### Calculated maximum zone-centre phonon frequency without LO shift, minimum direct gap and effective electron mass of crystals of space group I-4m2

The maximum zone-centre phonon frequency without LO shift, minimum direct gap and effective electron mass given here for 11 crystals of space group I-4m2 come from PBEsol calculations in VASP.

```
crystal	max. phonon at Γ, no LO shift (cm⁻¹)	minimum direct gap (eV)	electron mass (mₑ)
Zn2BeSeS2	542.04	2.321	0.19
Mg3Te2Se	294.57	2.088	0.19
Ga2InB2N5	975.67	1.634	0.28
Si2SnC3	793.32	1.630	0.30
MgCd2S3	346.83	1.641	0.17
SiGeSn2O8	952.90	1.643	0.22
BeCd2Te2S	457.62	0.932	0.13
Cd5Te4Se	170.68	0.526	0.05
Al2In3P5	423.07	1.211	0.16
In2H2C	1329.15	1.071	0.25
ZrSi2GeO8	1055.82	1.555	0.38
```

The highest maximum zone-centre phonon frequency without LO shift belongs to In2H2C (1329.15 cm⁻¹), the lowest maximum zone-centre phonon frequency without LO shift to Cd5Te4Se (170.68 cm⁻¹). A larger effective electron mass tends to go with a higher maximum zone-centre phonon frequency without LO shift. Against this, Mg3Te2Se has a larger effective electron mass than BeCd2Te2S (0.19 mₑ against 0.13 mₑ) but a lower maximum zone-centre phonon frequency without LO shift (294.57 cm⁻¹ against 457.62 cm⁻¹). Si2SnC3 is also an exception: its effective electron mass is larger than that of In2H2C (0.30 mₑ against 0.25 mₑ), yet its maximum zone-centre phonon frequency without LO shift, 793.32 cm⁻¹, is lower than the 1329.15 cm⁻¹ of In2H2C. The maximum zone-centre phonon frequency without LO shift averages 307.62 cm⁻¹ among the 3 crystals that contain tellurium and 802.35 cm⁻¹ among the others.